Below are calculated values of basal-plane product of resistivity and mean free path, density and volume per atom for 10 crystals that contain tellurium. All calculations used rev-vdW-DF2 in VASP.

```
crystal	structure	basal-plane product of resistivity and mean free path (×10⁻¹⁶ Ω m²)	density (g/cm³)	volume per atom (Å³)
IrTe2	CdI2 type	11.08	10.06	24.616
PtTe2	CdI2 type	16.49	9.93	25.090
RhTe2	CdI2 type	10.64	8.21	24.148
PdTe2	CdI2 type	12.39	8.10	24.698
HfTe2	CdI2 type	34.91	8.06	29.772
HfPdTe4	P-3m1	32.27	7.97	27.628
CoTe2	CdI2 type	11.92	7.75	22.427
ZrPdTe4	P-3m1	28.73	7.12	27.524
TiPdTe4	P-3m1	25.05	7.03	26.183
ZrMoTe4	P-6m2	31.39	7.01	27.532
```

The basal-plane product of resistivity and mean free path and the volume per atom tend to rise together. Where the basal-plane product of resistivity and mean free path is larger, the volume per atom is mostly larger. CoTe2 departs from the tendency relative to IrTe2: a larger basal-plane product of resistivity and mean free path (11.92 ×10⁻¹⁶ Ω m² against 11.08 ×10⁻¹⁶ Ω m²) with a smaller volume per atom (22.427 Å³ against 24.616 Å³). The basal-plane product of resistivity and mean free path ranges from 10.64 ×10⁻¹⁶ Ω m² for RhTe2 to 34.91 ×10⁻¹⁶ Ω m² for HfTe2.